Minimum direct gaps in a set of crystals that contain beryllium

Using FLEUR with PBE, the minimum direct gaps of 18 crystals that contain beryllium were calculated, and they are listed in the following table. Before these calculations, the structures were relaxed with a different method, PBEsol. The column for mean atomic mass follows from the formula of each crystal and does not depend on the calculations.

| crystal | structure | mean atomic mass (u) | minimum direct gap (eV) |
|---|---|---|---|
| BeO | rock salt | 12.5 | 8.743 |
| BeO | wurtzite | 12.5 | 7.639 |
| BeO | P4_2/mnm | 12.5 | 7.344 |
| MgBe2N2 | P-3m1 | 14.1 | 5.083 |
| BeS | wurtzite | 20.5 | 5.149 |
| BeS | zinc blende | 20.5 | 5.628 |
| MgBe2P2 | P-3m1 | 20.9 | 2.750 |
| Zn3BeO4 | I-42m | 33.6 | 1.667 |
| ZnBeS2 | P3m1 | 34.6 | 3.307 |
| MgBe2As2 | P-3m1 | 38.4 | 2.439 |
| Zn3BeS4 | P3m1 | 41.7 | 2.684 |
| BeSe | wurtzite | 44.0 | 4.042 |
| LiBeSb | P6_3mc | 45.9 | 1.202 |
| BeTe | wurtzite | 68.3 | 2.794 |
| BeHgS2 | P6_3mc | 68.4 | 0.841 |
| Zn2Be2Te3S | Cm | 70.5 | 1.343 |
| BeCd2HgSe4 | Pmm2 | 93.8 | 0.500 |
| BeCd2HgTe4 | Pmm2 | 118.1 | 0.664 |

The minimum direct gap of BeO (rock salt), 8.743 eV, is the largest value in the table, and that of BeCd2HgSe4, 0.500 eV, is the smallest. The mean atomic mass and the minimum direct gap tend to move in opposite directions: a higher mean atomic mass usually goes with a smaller minimum direct gap.

Compared with Zn3BeO4, BeSe has a higher mean atomic mass (44.0 u against 33.6 u) but a larger minimum direct gap (4.042 eV against 1.667 eV), which runs against the trend. The minimum direct gap decreases at every step in the series BeO (wurtzite) 7.639 eV, BeS (wurtzite) 5.149 eV, BeSe 4.042 eV, BeTe 2.794 eV, where one element is replaced by the next one down its group. For the 4 crystals that contain oxygen, the mean minimum direct gap comes to 6.348 eV. The remaining crystals have a mean of 2.745 eV.